The following table contains the work function and density of states near the Fermi level of 10 films that contain ruthenium. All values are calculated, using PBEsol in Quantum ESPRESSO 7.5. Prior to these calculations, all structures had been relaxed using PBE.

```json
[
  {"crystal": "Fe3Ni5Ru2(101)", "crystal structure": "–", "film": "10 Å, Ru at the surface", "work function (eV)": 5.3, "DOS within 0.2 eV of the Fermi level (states/eV per atom)": 1.089},
  {"crystal": "Ir2Ru(0001)", "crystal structure": "CdI2 type", "film": "6.7 Å", "work function (eV)": 5.3, "DOS within 0.2 eV of the Fermi level (states/eV per atom)": 1.311},
  {"crystal": "NiPtRu2(110)", "crystal structure": "P4mm", "film": "5.7 Å", "work function (eV)": 5.1, "DOS within 0.2 eV of the Fermi level (states/eV per atom)": 1.268},
  {"crystal": "NiRu(110)", "crystal structure": "P4/mmm", "film": "16.5 Å", "work function (eV)": 5.0, "DOS within 0.2 eV of the Fermi level (states/eV per atom)": 1.523},
  {"crystal": "IrRu(11-20)", "crystal structure": "R-3m", "film": "9.5 Å", "work function (eV)": 4.9, "DOS within 0.2 eV of the Fermi level (states/eV per atom)": 1.295},
  {"crystal": "Al2CoRu(110)", "crystal structure": "Heusler", "film": "8.3 Å", "work function (eV)": 4.8, "DOS within 0.2 eV of the Fermi level (states/eV per atom)": 0.871},
  {"crystal": "NbRu3(111)", "crystal structure": "Cu3Au type", "film": "4.5 Å", "work function (eV)": 4.8, "DOS within 0.2 eV of the Fermi level (states/eV per atom)": 1.255},
  {"crystal": "AlRu(110)", "crystal structure": "–", "film": "8 Å, Al at the surface", "work function (eV)": 4.8, "DOS within 0.2 eV of the Fermi level (states/eV per atom)": 0.879},
  {"crystal": "Al10Cu3Ru2(101)", "crystal structure": "–", "film": "10 Å, Ru at the surface", "work function (eV)": 4.7, "DOS within 0.2 eV of the Fermi level (states/eV per atom)": 0.387},
  {"crystal": "Mg3Ru2(001)", "crystal structure": "P4_132", "film": "7.0 Å", "work function (eV)": 3.9, "DOS within 0.2 eV of the Fermi level (states/eV per atom)": 0.530}
]
```

In most cases, a crystal with a higher density of states near the Fermi level also has a larger work function. Comparing IrRu(11-20) with Fe3Ni5Ru2(101) gives a counterexample. The density of states near the Fermi level is higher for IrRu(11-20) (1.295 states/eV per atom against 1.089 states/eV per atom), while the work function is smaller (4.9 eV against 5.3 eV). Of the crystals in the table, 3 contain nickel. Their mean work function is 5.1 eV, while that of the other crystals is 4.7 eV.